Crystals of space group Imma: calculated density, band gap and lattice parameter a

This table gives the density, band gap and lattice parameter a for 6 crystals of space group Imma. The values come from calculations with r2SCAN+D3(BJ)-ATM, done in the unnamed plane-wave code. The column with the mean atomic mass is not a computed result. It is derived from the formula.

```json
[
  {"crystal": "LiBiTeO6", "density (g/cm³)": 5.297, "band gap (eV)": 0.84, "mean atomic mass (u)": 48.8, "a (Å)": 7.26},
  {"crystal": "Cd2AgCCl", "density (g/cm³)": 6.895, "band gap (eV)": 1.45, "mean atomic mass (u)": 76.0, "a (Å)": 6.42},
  {"crystal": "MgZnSnO4", "density (g/cm³)": 5.712, "band gap (eV)": 1.60, "mean atomic mass (u)": 38.9, "a (Å)": 6.06},
  {"crystal": "Si2GeN4", "density (g/cm³)": 5.016, "band gap (eV)": 2.51, "mean atomic mass (u)": 26.4, "a (Å)": 5.56},
  {"crystal": "LiPTeO6", "density (g/cm³)": 4.220, "band gap (eV)": 2.64, "mean atomic mass (u)": 29.1, "a (Å)": 6.36},
  {"crystal": "LiTaTeO6", "density (g/cm³)": 5.139, "band gap (eV)": 3.09, "mean atomic mass (u)": 45.7, "a (Å)": 7.20}
]
```

- The lattice parameter a is largest for LiBiTeO6, with 7.26 Å. It is smallest for Si2GeN4, with 5.56 Å.
- Crystals with a higher mean atomic mass mostly have a larger lattice parameter a as well. There are exceptions.
- Compare Cd2AgCCl with LiBiTeO6. The mean atomic mass is higher for Cd2AgCCl (76.0 u) than for LiBiTeO6 (48.8 u). Still, the lattice parameter a of Cd2AgCCl is smaller, at 6.42 Å against 7.26 Å.
- Among the crystals, 3 contain tellurium. Their mean lattice parameter a is 6.94 Å, against 6.01 Å for the rest.